Calculated values of the degree of spin polarisation near the Fermi level, maximum atomic spin moment, formation energy and mean nearest-neighbour distance are reported for 6 crystals of three elements. VASP was used throughout, with PBEsol as the method.

```
crystal    structure  degree of spin polarisation (%)  max. spin moment of an atom (μB)  formation energy (eV/atom)  mean nearest-neighbour distance (Å)
Co5PtSi3        Amm2                               53                               1.0                       -0.42                                2.248
TiMnSi2         P2_1                                5                               0.6                       -0.53                                2.362
V6NiSi          Pm-3                                6                               0.1                       -0.31                                2.371
Mn5Co4Pd        P4/m                               76                               3.1                        0.04                                2.437
Co2NiRu           Cm                                7                               1.3                        0.13                                2.469
Al2Co2Cu3        R3m                               49                               1.6                        0.04                                2.504
```

Crystals with a higher formation energy tend to have a larger mean nearest-neighbour distance as well. A deviation is observed for Co5PtSi3 compared with TiMnSi2. Its formation energy is higher (-0.42 eV/atom against -0.53 eV/atom), but its mean nearest-neighbour distance (2.248 Å) is smaller than that of TiMnSi2 (2.362 Å).